Films that contain indium: band gap and mean nearest-neighbour distance

The following 15 films that contain indium are listed with their band gap and mean nearest-neighbour distance, as calculated with PBEsol in the unnamed program.

```
crystal           crystal structure                     film  band gap (eV)  mean nearest-neighbour distance (Å)
In5Sn(10-10)                    R32                    6.6 Å           0.00                                3.074
In8Ag3Au(111)                 Pm-3m                   11.4 Å           0.00                                2.817
Al3In2(001)                       –  10 Å, In at the surface           0.00                                2.817
Nb8In(100)                   I4/mmm                   19.7 Å           0.00                                2.771
InPt3(311)               Cu3Au type                    6.0 Å           0.00                                2.693
Ga2In7Ru3(100)                    –  10 Å, Ga at the surface           0.00                                2.604
GaInSbAs(11-20)                P3m1                    8.6 Å           1.05                                2.530
Ga2In3As5(11-20)                R3m                    6.3 Å           0.32                                2.517
La2InNi2(100)                P4/mbm                    3.8 Å           0.00                                2.500
V2In(110)                    I4/mmm                    8.9 Å           0.00                                2.472
In5As3N2(110)                     –   11 Å, N at the surface           0.00                                2.367
In2BAs3(100)                   Imm2                    5.9 Å           0.28                                2.255
Sc2InN3(10-10)                P-3m1                    8.4 Å           0.27                                2.079
In2O3(0001)                    R-3c                    4.8 Å           1.24                                2.029
GaInF6(11-20)                   R-3                    7.8 Å           3.41                                1.880
```

The mean nearest-neighbour distance ranges from 1.880 Å for GaInF6(11-20) to 3.074 Å for In5Sn(10-10). The band gap and the mean nearest-neighbour distance broadly move in opposite directions: where the band gap is larger, the mean nearest-neighbour distance is mostly smaller. GaInSbAs(11-20) and In5As3N2(110) go against this tendency. The band gap of GaInSbAs(11-20) is larger (1.05 eV against 0.00 eV), while its mean nearest-neighbour distance is larger: 2.530 Å against 2.367 Å.